The table lists the maximum shift of a host atom and defect formation energy of 14 point defects in crystals that contain silicon. All values were calculated with LDA in GPAW 26.7.0.

```
crystal,crystal structure,defect,max. shift of a host atom (Å),defect formation energy (eV)
NbW2MoSi8,P2/m,"W vacancy (site 1 of 2), cell of 23 atoms",0.057,3.70
Si,diamond,"Si interstitial, cell of 33 atoms",0.121,3.43
TiVSi4,P2/c,"V vacancy, cell of 23 atoms",0.126,3.29
NiSi3P4,I-42m,"Si interstitial, cell of 33 atoms",1.735,3.05
SiGe10Sn,Pm,"Ge interstitial, cell of 25 atoms",1.669,2.65
Si2GeSn,P-4m2,"Si vacancy, +2.4% biaxial strain in the (001) plane, cell of 31 atoms",0.363,2.05
NiSi2,fluorite,"Si-on-Ni antisite, cell of 24 atoms",0.078,1.80
Si5Ge3,Amm2,"H interstitial, cell of 33 atoms",0.481,1.24
Si11Ge,P3m1,"H interstitial, cell of 49 atoms",0.452,1.12
Si2GeC,R3m,"Li interstitial, cell of 33 atoms",0.096,1.05
SiGe4,C2/m,"Si-on-Ge antisite (site 2 of 4), cell of 30 atoms",0.039,0.06
Si5Ge,C2/m,"Li interstitial, cell of 25 atoms",0.089,0.04
CdSiP2,P3m1,"Cu interstitial, cell of 37 atoms",0.405,0.01
Si4GeC,Imm2,"H interstitial, cell of 31 atoms",0.923,-0.07
```

No clear trend links the maximum shifts of a host atom to the defect formation energies in these data. The W vacancy in NbW2MoSi8 has the highest defect formation energy in the table, 3.70 eV. The lowest defect formation energy belongs to the H interstitial in Si4GeC, at -0.07 eV. Of the crystals listed, 8 contain germanium. Their mean defect formation energy is 1.02 eV, while the remaining crystals average 2.55 eV.

Each defect is neutral, and its energy assumes that atoms are exchanged with the pure elements.